## Outward shift of the neighbours, defect formation energy and maximum shift of a host atom of germanium vacancies

We report here the outward shift of the neighbours, defect formation energy and maximum shift of a host atom of 15 germanium vacancies, as calculated at the PBEsol level in GPAW.

```
crystal	crystal structure	defect	mean outward shift of neighbours (Å)	defect formation energy (eV)	max. shift of a host atom (Å)
SiGeO4	P-42_1m	Ge vacancy, cell of 23 atoms	0.1	11.09	0.11
Ge4SeS7	R3m	Ge vacancy (next to 6 S), cell of 23 atoms	0.0	4.63	0.07
SiGe7	Pmm2	Ge vacancy (site 4 of 5), +3% biaxial strain in the (100) plane, cell of 31 atoms	-0.3	3.24	0.46
Si3Ge5Sn2	I-4m2	Ge vacancy (site 1 of 3), cell of 29 atoms	-0.4	3.13	0.42
Si8Ge3Sn	P3m1	Ge vacancy (site 2 of 3), cell of 35 atoms	-0.4	3.05	0.65
ZnGeAs2	I-42d	Ge vacancy, cell of 31 atoms	-0.3	2.92	0.33
SiGe4	C2/m	Ge vacancy (site 2 of 4), cell of 29 atoms	-0.6	2.56	2.02
SiGe	I-4m2	Ge vacancy (next to 4 Ge), cell of 29 atoms	-0.4	2.52	0.46
Si2Ge	C2/m	Ge vacancy, −3% biaxial strain in the (001) plane, cell of 35 atoms	-0.4	2.52	0.54
SiGe3	P-6m2	Ge vacancy (site 3 of 3), cell of 31 atoms	-0.3	2.12	0.35
Si2GeSn	Pmm2	Ge vacancy, cell of 31 atoms	-0.3	2.10	0.51
Ge6TeSe5	Cm	Ge vacancy (site 4 of 4), cell of 35 atoms	0.0	0.71	0.16
GeS	R3m	Ge vacancy, cell of 31 atoms	0.0	0.56	0.11
Ge7Pb	P3m1	Ge vacancy (site 3 of 7), cell of 31 atoms	-0.4	0.20	0.45
Si5GeC2	Amm2	Ge vacancy, cell of 31 atoms	-0.3	-0.42	0.43
```

The defect formation energy gives no useful indication of the maximum shift of a host atom for the crystals listed here. The Ge vacancy in SiGeO4 shows the highest defect formation energy (11.09 eV) and the Ge vacancy in Si5GeC2 the lowest (-0.42 eV). A similar defect formation energy does not imply a similar maximum shift of a host atom: the Ge vacancy in SiGe4 and the Ge vacancy in SiGe, at 2.56 eV and 2.52 eV, have maximum shifts of a host atom of 2.02 Å and 0.46 Å respectively.

All defects are treated in the neutral charge state, with the elemental phases as the reservoirs for added or removed atoms.